Point defects in crystals that contain hafnium: density of states near the Fermi level and change in volume per atom

The table lists the density of states near the Fermi level and change in volume per atom of 19 point defects in crystals that contain hafnium. All values were calculated with r2SCAN in GPAW.

| crystal | crystal structure | defect | DOS within 0.4 eV of the Fermi level (states/eV per atom) | change in volume (%) |
|---|---|---|---|---|
| HfB2 | P6/mmm | Se-doped, cell of 24 atoms | 0.233 | 5.19 |
| ZrHfCN | R3m | 25% O | 0.236 | 0.11 |
| Zr3HfCN3 | P3m1 | 16.7% O | 0.237 | 0.24 |
| Zr2HfAlC4 | Pmmm | 25% Nb | 0.271 | -2.51 |
| HfTa2C3 | P2/m | 25% Nb | 0.273 | 0.22 |
| Hf2InC | P6_3/mmc | 25% Ta | 0.305 | -3.52 |
| ZrHf5N6 | P-6m2 | 16.7% B | 0.323 | 3.35 |
| Zr2HfTiSi4 | Pm | 25% Nb | 0.336 | -1.90 |
| HfTiN2 | P4/nmm | 25% C | 0.343 | 1.80 |
| Hf2GaSb3 | P-4m2 | 25% W | 0.347 | -3.39 |
| HfMoN2 | P-6m2 | 25% V | 0.428 | -1.57 |
| ZrHfTiN3 | P3m1 | 16.7% F | 0.448 | 14.07 |
| Hf3Ge2 | P4/mbm | 8.33% Zr | 0.582 | 0.31 |
| Hf4Al3 | P6/mmm | 25% Y, +3% biaxial strain in the (0001) plane | 0.586 | 2.21 |
| HfTiW4 | F-43m | 25% Nb | 0.604 | 1.97 |
| ZrHfMo4 | F-43m | 25% Cr | 0.609 | -4.44 |
| HfMo2 | cubic Laves | 25% Sc | 0.648 | 0.08 |
| ZrHf2Al | Pmm2 | Ta-doped, cell of 32 atoms | 0.838 | -0.79 |
| HfZn2 | cubic Laves | 6.25% Cu | 0.896 | -0.51 |

The change in volume per atom and the density of states near the Fermi level show no clear relation in this table. Mean change in volume per atom: 3.99 % for the 4 crystals that contain titanium, -0.33 % for the others. The change in volume per atom is largest for ZrHfTiN3 with 16.7% F and smallest for ZrHfMo4 with 25% Cr. The two values are 14.07 % and -4.44 %.